Crystals that contain tin: band gaps

We take 15 crystals that contain tin and compare their band gaps, calculated with G0W0@PBE using VASP 6.6.1. The crystal structures were relaxed beforehand with r2SCAN+rVV10, a different method from the one used here. The mean atomic mass is not a calculated result. It follows directly from the formula.

| crystal | mean atomic mass (u) | band gap (eV) |
|---|---|---|
| Sn4Te2SeS (Pm) | 105 | 0.67 |
| MgSnTeS (R3m) | 76 | 0.46 |
| Ge2Sn2Se3S (Pm) | 81 | 0.77 |
| Sn2SeS (Pmc2_1) | 87 | 0.78 |
| Sn4Se3S (Pm) | 93 | 0.86 |
| GeSn3Se4 (Pm) | 93 | 0.78 |
| Ge3SnTeSe3 (Pm) | 88 | 0.80 |
| GeSnTeSe (Pmc2_1) | 99 | 0.57 |
| GeSnO2 (P4mm) | 56 | 0.95 |
| Sn2OF2 (C2/m) | 58 | 3.44 |
| SnS (Pnma) | 75 | 1.06 |
| SiSnC2 (P-6m2) | 43 | 0.91 |
| Ge2Sn2Te2SeS (Pm) | 94 | 0.62 |
| SnO (Pmn2_1) | 67 | 2.13 |
| Ge2Sn2Te3Se (Pm) | 106 | 0.53 |

The band gap spans from MgSnTeS, at 0.46 eV, to Sn2OF2, at 3.44 eV. Crystals with a larger band gap tend to have a lower mean atomic mass, though not in every case.

Compare Sn4Se3S and MgSnTeS. The band gap of Sn4Se3S is larger (0.86 eV against 0.46 eV), but its mean atomic mass is higher (93 u against 76 u). SnO and SiSnC2 likewise go against the tendency. Although SnO has a larger band gap than SiSnC2 (2.13 eV and 0.91 eV), the mean atomic mass of SnO is higher (67 u and 43 u). The 3 crystals that contain oxygen have a mean band gap of 2.17 eV. For the others it is 0.73 eV.